For 7 crystals of space group P-3c1 that contain oxygen, maximum atomic spin moment and band gap on the k-point mesh were calculated with r2SCAN, using VASP 6.6.1. The results are tabulated below. Geometry came from a prior PBE+U relaxation. Zero stands for any gap under 0.1 eV.

```
crystal	max. spin moment of an atom (μB)	gap on the k-point mesh (eV)
Ta2Mn2Zn2O9	4.51	2.0
V2Mn4O9	4.42	0.6
Nb2Mn4O9	4.49	2.0
Ta2Mn4O9	4.52	2.6
V2Mn2Co2O9	4.38	0.3
Zn2Fe2Ir2O9	3.98	0.0
Mg2Ta2Mn2O9	4.52	2.9
```

In most pairs of crystals, the one with the larger band gap on the k-point mesh also has the larger maximum atomic spin moment. The 3 crystals that contain tantalum have a mean maximum atomic spin moment of 4.52 μB. The others average 4.32 μB.